## Calculated values of lattice parameter b, lattice parameter a and density for crystals of space group Immm that contain carbon

The table below lists the lattice parameter b, lattice parameter a and density of 17 crystals of space group Immm that contain carbon. All values were calculated with PET-OMat-S in UPET.

| crystal | b (Å) | a (Å) | density (g/cm³) |
|---|---|---|---|
| HfNb2CN2 | 4.5304 | 3.1945 | 9.75 |
| Zr2VCN2 | 4.4369 | 3.2240 | 6.64 |
| Sc3FeC4 | 4.3436 | 3.4164 | 4.43 |
| Li3NiC4 | 4.2177 | 3.4692 | 2.62 |
| TaNb2CN2 | 4.4356 | 3.1546 | 10.04 |
| Ti2TaC3 | 4.3868 | 3.1063 | 8.20 |
| Hf2TaC3 | 4.5823 | 3.2387 | 13.20 |
| Zr2TiC3 | 4.6104 | 3.2516 | 6.06 |
| Sc3NiC4 | 4.3762 | 3.4437 | 4.44 |
| Ti2VC3 | 4.2750 | 3.0187 | 5.18 |
| HfV2C3 | 4.3700 | 3.0621 | 8.59 |
| Hf3C2N | 4.6061 | 3.2637 | 12.95 |
| Ta2NbV2C5 | 4.3802 | 3.1056 | 9.73 |
| Zr2HfCN2 | 4.6123 | 3.2639 | 9.02 |
| Sc3RuC4 | 4.4632 | 3.3737 | 5.06 |
| Sc3CoC4 | 4.3308 | 3.4335 | 4.50 |
| Hf2NbC3 | 4.5919 | 3.2452 | 11.10 |

The density broadly follows the lattice parameter b. Compare Zr2TiC3 with TaNb2CN2. The lattice parameter b is 4.6104 Å for Zr2TiC3 and 4.4356 Å for TaNb2CN2. The density, however, is 6.06 g/cm³ for Zr2TiC3 and 10.04 g/cm³ for TaNb2CN2, so it is lower for Zr2TiC3.